Calculated values of densities of states near the Fermi level for 15 crystals that contain titanium are collected in the table. The calculations used LDA in CP2K 2026.2. All structures come from an earlier relaxation with PBE, a different method. The column of mean atomic mass follows from the formula alone.

| crystal | DOS within 0.2 eV of the Fermi level (states/eV per atom) | mean atomic mass (u) |
|---|---|---|
| TiH2 (fluorite) | 0.590 | 16.6 |
| TiAlC2 (R-3m) | 0.455 | 24.7 |
| Ti2AlN (P6_3/mmc) | 0.470 | 34.2 |
| TiSi2 (Fddd) | 0.372 | 34.7 |
| TiCr2Si6 (C222) | 0.571 | 35.6 |
| TiSi3SnC3 (P3m1) | 0.322 | 35.9 |
| TiCoNiSi6 (P3m1) | 0.269 | 37.1 |
| TiAl (P4/mmm) | 0.897 | 37.4 |
| TiSi (Pnma) | 0.312 | 38.0 |
| TiCoSi (P-62m) | 0.767 | 45.0 |
| TiMo2Si6 (C222) | 0.374 | 45.4 |
| Zr3TiN4 (R-3m) | 0.351 | 47.2 |
| TiSiGe (C2/c) | 0.370 | 49.5 |
| LaTiSO2 (P4/mmm) | 0.364 | 50.2 |
| TiMo3CN (Imm2) | 0.506 | 60.3 |

Comparing the density of states near the Fermi level with the mean atomic mass row by row gives no clear pattern.